**Lattice parameter c and formation energy for a set of crystals of space group Pmc2_1 that contain silicon**

This table collects lattice parameter c and formation energy for 12 crystals of space group Pmc2_1 that contain silicon, each calculated with PET-OMat-S in UPET.

| crystal | c (Å) | formation energy (eV/atom) |
|---|---|---|
| ZrTiSi2 | 6.83 | -0.820 |
| HfTiSi2 | 6.78 | -0.770 |
| HfTi3Si4 | 6.67 | -0.765 |
| TiVCo2Si2 | 6.04 | -0.706 |
| ZrPt2Si3 | 5.58 | -0.665 |
| NbPt2Si3 | 5.59 | -0.631 |
| VPt2Si3 | 5.46 | -0.586 |
| TaPt2Si3 | 5.58 | -0.586 |
| NiIrSi2 | 5.47 | -0.585 |
| NiPtSi2 | 5.41 | -0.566 |
| ScVSi2 | 6.65 | -0.534 |
| CoPdSi2 | 5.40 | -0.529 |

As a rule, the entries with a higher formation energy are those with a smaller lattice parameter c. ScVSi2 and ZrPt2Si3 go against this: ScVSi2 has the higher formation energy of the two (-0.534 eV/atom against -0.665 eV/atom), yet its lattice parameter c is larger, 6.65 Å against 5.58 Å. In VPt2Si3 5.46 Å, NbPt2Si3 5.59 Å, TaPt2Si3 5.58 Å, only one element changes, going down a group, but the lattice parameter c shows no steady direction.